### Calculated maximum zone-centre phonon frequency without LO shift and bulk modulus of crystals of four elements

We calculated the maximum zone-centre phonon frequency without LO shift and bulk modulus of 10 crystals of four elements at the PBE level with the unnamed plane-wave code. The values are listed in the table below. Unlike the other columns, the mean atomic mass is obtained from the formula alone and not from the calculations.

```
crystal	structure	max. phonon at Γ, no LO shift (cm⁻¹)	bulk modulus (GPa)	mean atomic mass (u)
BaSrCd4Sb4	P2/m	133.3	36.3	116.2
Na2Au2GePb	Cm	177.0	41.8	120.0
CdHg3SeS3	Amm2	260.4	48.6	111.2
Al2Ga3SbAs4	R3m	349.2	59.1	68.5
BaAu2PbO4	C2/m	546.4	59.7	100.3
CaZrAg2Pb2	P-62m	202.8	61.5	126.9
AlGaAg2S4	I-4	410.1	62.1	55.1
LaGaIn2O6	R3	590.5	133.2	53.4
Ti2V2WMo	C2/m	369.1	178.2	79.6
Ti3Al2W3C4	P-3m1	707.3	207.4	66.4
```

The maximum zone-centre phonon frequency without LO shift ranges from 133.3 cm⁻¹ for BaSrCd4Sb4 to 707.3 cm⁻¹ for Ti3Al2W3C4. There is a general tendency for the maximum zone-centre phonon frequency without LO shift to decrease as the mean atomic mass increases. The trend does not hold for BaAu2PbO4 and Al2Ga3SbAs4. The mean atomic mass is higher for BaAu2PbO4 (100.3 u) than for Al2Ga3SbAs4 (68.5 u), but the maximum zone-centre phonon frequency without LO shift of BaAu2PbO4, 546.4 cm⁻¹, is higher than the 349.2 cm⁻¹ of Al2Ga3SbAs4. Of the crystals listed, 3 contain aluminium. Their maximum zone-centre phonon frequency without LO shift averages 488.9 cm⁻¹, whereas the remaining crystals average 325.6 cm⁻¹.